Computed density and mean nearest-neighbour distance of crystals that contain titanium

The table contains 9 crystals that contain titanium together with their density and mean nearest-neighbour distance, which were calculated with PET-MAD-S 1.6 in UPET 0.3.1. The mean atomic mass followed from the formula and was therefore not one of the calculated results.

```
crystal    structure  density (g/cm³)  mean nearest-neighbour distance (Å)  mean atomic mass (u)
TiAs        P6_3/mmc              5.9                               2.5603                 61.39
ZrTiSi2       Pmn2_1              5.0                               2.5276                 48.82
ZrTiS4         I-4m2              3.3                               2.4413                 44.56
TiWS4           Imma              5.4                               2.4205                 59.99
Ti2Ta4WC7         Cm             12.0                               2.1756                 77.68
TiMoN2          Pmm2              7.3                               2.1498                 42.96
ScTi2N3         Immm              5.0                               2.1295                 30.45
KLaTi2O6        Amm2              5.2                               2.0828                 36.97
ZrTiO4          C2/m              4.2                               1.9122                 33.85
```

When the crystals were compared, those with a larger mean nearest-neighbour distance mostly also had a higher mean atomic mass. This did not hold for ZrTiSi2 and Ti2Ta4WC7. The mean nearest-neighbour distance of ZrTiSi2 was larger, 2.5276 Å against 2.1756 Å, yet its mean atomic mass was lower, 48.82 u against 77.68 u. With a mean nearest-neighbour distance of 2.1756 Å, Ti2Ta4WC7 was almost level with TiMoN2, which had 2.1498 Å. The mean atomic mass of the two, however, was 77.68 u and 42.96 u, a clear difference.